A table of bulk modulus, volume per atom, maximum zone-centre phonon frequency without LO shift and shear modulus for crystals that contain magnesium

Here we summarize PET-MAD-S 1.6 calculations in UPET 0.3.1 of the bulk modulus, volume per atom, maximum zone-centre phonon frequency without LO shift and shear modulus for 9 crystals that contain magnesium.

| crystal | structure | bulk modulus (GPa) | volume per atom (Å³) | max. phonon at Γ, no LO shift (cm⁻¹) | shear modulus (GPa) |
|---|---|---|---|---|---|
| Mg2TaN3 | C2/m | 188.71 | 10.400 | 753 | 146 |
| CaMgHN | I-4m2 | 72.11 | 13.245 | 1039 | 55 |
| RbMgF3 | cubic perovskite | 71.75 | 13.344 | 409 | 50 |
| Mg3Cu5 | Amm2 | 82.54 | 14.288 | 294 | 37 |
| MgCu2Se2 | P-4m2 | 64.86 | 19.551 | 288 | 26 |
| MgSn3C4N8 | R-3m | 64.90 | 14.825 | 1922 | 23 |
| Mg3Zn5Te8 | Pm | 41.65 | 30.365 | 286 | 18 |
| Mg2Cd4Te5Se | Pmm2 | 38.29 | 33.587 | 288 | 12 |
| MgCdHg2Te4 | Pmm2 | 38.55 | 34.964 | 249 | 11 |

In general, crystals with a higher shear modulus have a smaller volume per atom, although the relation is only approximate. Compare MgCu2Se2 and MgSn3C4N8. The shear modulus is higher for MgCu2Se2 (26 GPa against 23 GPa), but the volume per atom of MgCu2Se2 is larger (19.551 Å³ against 14.825 Å³), contrary to the trend.

One caution: calculations of this type do not show which of these crystals can be made, and some of them exist only on paper.